# A comparison of crystals that contain aluminium by density of states near the Fermi level and Fermi velocity

I used FLEUR MaX-R8.1 with LDA to calculate the density of states near the Fermi level and Fermi velocity for 8 crystals that contain aluminium. The table gives the values I obtained. All structures were taken from an earlier relaxation with PBEsol. Unlike the other columns, the mean atomic mass comes from the formula and not from the calculations.

| crystal | structure | mean atomic mass (u) | DOS within 0.2 eV of the Fermi level (states/eV per atom) | mean Fermi velocity (×10⁵ m/s) |
|---|---|---|---|---|
| AlNiCuAg | F-43m | 64 | 0.40 | 8.564 |
| TaAlNiIr | P4mm | 115 | 0.55 | 4.933 |
| Al3Cu | Cmmm | 36 | 0.35 | 10.448 |
| AlCo | WC type | 43 | 0.84 | 3.755 |
| Al2CoCu | P4mm | 44 | 0.51 | 3.846 |
| LiAl2Pt | Heusler | 64 | 0.24 | 10.022 |
| Ti2AlRu | Heusler | 56 | 0.94 | 2.296 |
| AlNiWMo | F-43m | 91 | 0.85 | 3.067 |

I found the highest Fermi velocity for Al3Cu, at 10.448 ×10⁵ m/s, while the lowest belongs to Ti2AlRu, at 2.296 ×10⁵ m/s. In general I found that a higher Fermi velocity goes together with a lower density of states near the Fermi level, but not in every case.

For TaAlNiIr and Al2CoCu, the relation is reversed. The Fermi velocity of TaAlNiIr is higher (4.933 ×10⁵ m/s against 3.846 ×10⁵ m/s), but its density of states near the Fermi level is higher (0.55 states/eV per atom against 0.51 states/eV per atom). I split the table into the 3 crystals that contain copper and the rest. The first group has a mean Fermi velocity of 7.619 ×10⁵ m/s, the second one of 4.815 ×10⁵ m/s.